Computed elastic constant C11, maximum zone-centre phonon frequency without LO shift, longitudinal speed of sound and shear modulus of crystals of space group R-3

This table collects calculated values of elastic constant C11, maximum zone-centre phonon frequency without LO shift, longitudinal speed of sound and shear modulus for 6 crystals of space group R-3. The calculations used PET-OMat-S+D3(BJ) as implemented in UPET 0.3.1.

```
crystal,C11 (GPa),"max. phonon at Γ, no LO shift (cm⁻¹)",longitudinal speed of sound (km/s),shear modulus (GPa)
LaScB2S6,111,828,5.16,11.3
YScB2S6,131,832,6.23,28.0
LuScB2S6,136,833,5.59,30.0
ScInB2S6,142,836,6.03,32.5
Al6TeO12,374,792,9.00,114.3
Al6MoO12,377,832,9.33,113.3
```

The shear modulus ranges from 11.3 GPa for LaScB2S6 to 114.3 GPa for Al6TeO12. As a rule, a higher elastic constant C11 goes with a higher shear modulus, though the rule need not hold for every pair. One exception is Al6MoO12. Its elastic constant C11 of 377 GPa exceeds the 374 GPa of Al6TeO12, but its shear modulus (113.3 GPa) is lower than that of Al6TeO12 (114.3 GPa).